Calculated band gap, ionisation energy and electron affinity for films with (10-10) faces

For 7 films with (10-10) faces, band gap, ionisation energy and electron affinity were computed using PBEsol in GPAW 26.7.0, and the results are collected below. Relaxation of the structures was done separately, with PBE, before the runs listed here.

```
crystal         crystal structure             film  band gap (eV)  ionisation energy (eV)  electron affinity (eV)
Sc2InN3(10-10)              P-3m1            8.5 Å          0.288                    3.78                   3.490
ScGaN2(10-10)                R-3m            3.6 Å          0.625                    4.34                   3.716
GaAs(10-10)              wurtzite            7.0 Å          1.080                    5.04                   3.965
SiGe(10-10)              wurtzite  3.4 Å, H-capped          1.681                    4.80                   3.123
BeTe(10-10)              wurtzite           13.8 Å          1.944                    5.24                   3.294
ZnS(10-10)               wurtzite            6.7 Å          2.275                    6.06                   3.787
MgTe(10-10)              wurtzite            8.0 Å          2.427                    5.97                   3.546
```

The band gap mostly follows the ionisation energy: the higher the one, the larger the other, with some exceptions. GaAs(10-10) and SiGe(10-10) go against this: GaAs(10-10) has the higher ionisation energy (5.04 eV against 4.80 eV), yet its band gap is smaller, 1.080 eV against 1.681 eV. Between Sc2InN3(10-10) (3.78 eV) and ZnS(10-10) (6.06 eV) lies the whole spread of ionisation energy in this table.